Formation energy, volume per atom, minimum direct gap and density of crystals that contain aluminium from calculation

For 8 crystals that contain aluminium, the table reports formation energy, volume per atom, minimum direct gap and density. All entries come from WC calculations run in ABINIT.

| crystal | formation energy (eV/atom) | volume per atom (Å³) | minimum direct gap (eV) | density (g/cm³) |
|---|---|---|---|---|
| AlInP2 (P3m1) | −0.37 | 22.84 | 1.5 | 3.70 |
| AlGa2As2P (P3m1) | −0.40 | 21.91 | 1.0 | 4.39 |
| LiAlTe2 (P3m1) | −0.59 | 26.12 | 1.2 | 4.60 |
| LiTiAlPd (F-43m) | −0.59 | 14.19 | 1.2 | 5.51 |
| LiZrAlPd (F-43m) | −0.65 | 15.71 | 1.0 | 6.12 |
| AlBiO3 (P4mm) | −2.15 | 11.69 | 2.4 | 8.07 |
| LiHfAlPd (F-43m) | −0.62 | 15.43 | 1.3 | 8.58 |
| AlBiO3 (cubic perovskite) | −2.11 | 10.59 | 1.9 | 8.90 |

In general, a higher formation energy goes with a lower density in this table. LiHfAlPd and LiZrAlPd run against this tendency: LiHfAlPd has the higher formation energy of the two (−0.62 eV/atom against −0.65 eV/atom), yet its density is higher (8.58 g/cm³ against 6.12 g/cm³). For LiTiAlPd 5.51 g/cm³, LiZrAlPd 6.12 g/cm³, LiHfAlPd 8.58 g/cm³, where one element moves down its group, the density goes up at every step.